Calculated bulk modulus, minimum direct gap, longitudinal speed of sound and Poisson's ratio of crystals that contain lead

Here I report calculated bulk modulus, minimum direct gap, longitudinal speed of sound and Poisson's ratio for 7 crystals that contain lead. All values come from WC calculations carried out in SIESTA.

```
crystal    structure  bulk modulus (GPa)  minimum direct gap (eV)  longitudinal speed of sound (km/s)  Poisson's ratio
Li2PbO2         C2/c                  41                     2.41                                 3.2            0.366
CaPbF4          R-3m                  86                     4.86                                 4.6            0.356
TiZn2PbO6         R3                 176                     1.27                                 6.0            0.339
Pb2SeS          R-3m                  61                     0.34                                 3.6            0.273
SnPbSeS          R3m                  58                     1.23                                 3.9            0.264
Pb3Te2S        P-3m1                  50                     0.62                                 3.3            0.262
PbTe       rock salt                  47                     0.73                                 3.2            0.259
```

- A higher bulk modulus mostly goes along with a higher longitudinal speed of sound in this set.
- Compare Pb2SeS and SnPbSeS. The bulk modulus of Pb2SeS is higher (61 GPa against 58 GPa), but its longitudinal speed of sound is lower (3.6 km/s against 3.9 km/s), contrary to the tendency.
- In terms of bulk modulus, TiZn2PbO6 (176 GPa) and Li2PbO2 (41 GPa) mark the two ends of the set.